## A survey of formation energy and band gap in crystals that contain bismuth

The following table gathers calculated values of the formation energy and band gap for 15 crystals that contain bismuth. All of them come from optB88-vdW calculations carried out in CP2K. A word of caution is in order. Such calculations do not establish that all of these crystals can be made, and some exist only on paper.

```
crystal       structure  formation energy (eV/atom)  band gap (eV)
AlGa5BiAs5         P3m1                     -0.2705          0.000
GeBiSbS4            R3m                     -0.1253          0.000
AuBi          NiAs type                      0.0014          0.000
NbBiTe4            Imma                     -0.2122          0.000
GeBiSbSe4           R3m                     -0.0635          0.000
InAu2Bi3         P4/mmm                      0.1080          0.000
Ge2BiSbSe5          R3m                     -0.2836          0.163
Bi3SbTe3SeS2         Cm                     -0.3202          0.171
Ge2BiAsTe5         P3m1                     -0.1231          0.196
Bi3SbSe4S2           Cm                     -0.3994          0.220
GeBi2Sb2Te7        P3m1                     -0.1788          0.360
GeBi2Te4            R3m                     -0.2042          0.386
CaScBiTe2Se2       P2/m                     -1.1631          0.709
RbBiS2             R-3m                     -0.9944          1.336
KBiS2              R-3m                     -1.0116          1.433
```

There is a general tendency for the formation energy to be lower where the band gap is larger. The tendency breaks down for Ge2BiAsTe5 and AlGa5BiAs5: Ge2BiAsTe5 has the larger band gap of the two (0.196 eV against 0.000 eV), yet its formation energy (-0.1231 eV/atom) is higher than that of AlGa5BiAs5 (-0.2705 eV/atom).